**Table of formation energy and volume per atom: crystals of space group P3m1 that contain arsenic**

I ran r2SCAN calculations in VASP for 11 crystals of space group P3m1 that contain arsenic and collected their formation energy and volume per atom in the table below.

| crystal | formation energy (eV/atom) | volume per atom (Å³) |
|---|---|---|
| BAsPN | 0.282 | 14.438 |
| InB5Sb4As2 | 0.266 | 18.945 |
| Ga3SbAs4 | -0.190 | 25.442 |
| Ga3BAs4 | -0.201 | 20.495 |
| In6Sb5As | -0.255 | 34.123 |
| In2SbAs | -0.284 | 31.819 |
| AlGa2Sb2As | -0.287 | 27.051 |
| Ga5InSbAs5 | -0.362 | 24.740 |
| Al4In2BiAs4P | -0.407 | 25.496 |
| Nb5MoAs3C3 | -0.467 | 14.151 |
| Al5GaAs3N3 | -0.600 | 16.056 |

Set side by side, the formation energies and volumes per atom of these crystals show no clear pattern. Taking only the 6 crystals that contain antimony, I get a mean volume per atom of 27.020 Å³, against 18.127 Å³ for all other entries.